Calculated band gap and maximum zone-centre phonon frequency without LO shift (method PBE, code GPAW 26.7.0) are tabulated for 8 crystals that contain antimony.

| crystal | structure | band gap (eV) | max. phonon at Γ, no LO shift (cm⁻¹) |
|---|---|---|---|
| Al4SbAs3 | Amm2 | 0.75 | 364.46 |
| Ga3InSb2As2 | Cmm2 | 0.00 | 225.05 |
| In4SbP3 | Amm2 | 0.00 | 291.92 |
| AgSbS2 | R3m | 0.39 | 303.38 |
| InAlSb2 | P3m1 | 0.25 | 297.34 |
| Al4Sb3P | P-43m | 0.81 | 352.59 |
| Sb2AsP | P-4m2 | 0.00 | 231.88 |
| In4SbAs2P | Pm | 0.00 | 284.00 |

Splitting the table into the 3 crystals that contain aluminium and the rest gives mean band gaps of 0.60 eV and 0.08 eV. Crystals with a higher maximum zone-centre phonon frequency without LO shift tend to have a larger band gap as well. Al4SbAs3 has a higher maximum zone-centre phonon frequency without LO shift than Al4Sb3P, 364.46 cm⁻¹ against 352.59 cm⁻¹, but a smaller band gap, 0.75 eV against 0.81 eV. This runs against the trend.

Band gaps calculated with PBE are usually smaller than measured ones.